### Minimum direct gaps for a set of crystals of space group P6_3/mmc that contain oxygen

The following values of the minimum direct gaps refer to 15 crystals of space group P6_3/mmc that contain oxygen and were obtained from PBEsol calculations performed with FLEUR MaX-R8.1. The crystal structures had been relaxed with PBE before these calculations were performed. No calculation enters the mean atomic mass, which is determined by the formula of each crystal.

| crystal | minimum direct gap (eV) | mean atomic mass (u) |
|---|---|---|
| YAlO3 | 3.8 | 32.8 |
| LiAlO2 | 3.8 | 16.5 |
| LuYO3 | 3.0 | 62.4 |
| YGaO3 | 2.7 | 41.3 |
| YCuO2 | 2.6 | 46.1 |
| LuGaO3 | 2.5 | 58.5 |
| AlCuO2 | 2.5 | 30.6 |
| LaGaO3 | 2.5 | 51.3 |
| AlInO3 | 2.4 | 38.0 |
| LiO | 2.0 | 11.5 |
| AgBiO2 | 1.6 | 87.2 |
| Na2O | 1.5 | 20.7 |
| AlBiO3 | 1.5 | 56.8 |
| GaCuO2 | 1.4 | 41.3 |
| InCuO2 | 0.5 | 52.6 |

Within this table, the minimum direct gap and the mean atomic mass show no clear relation to each other. Averaged over the 4 crystals that contain yttrium, the minimum direct gap is 3.0 eV. For the others it is 2.0 eV.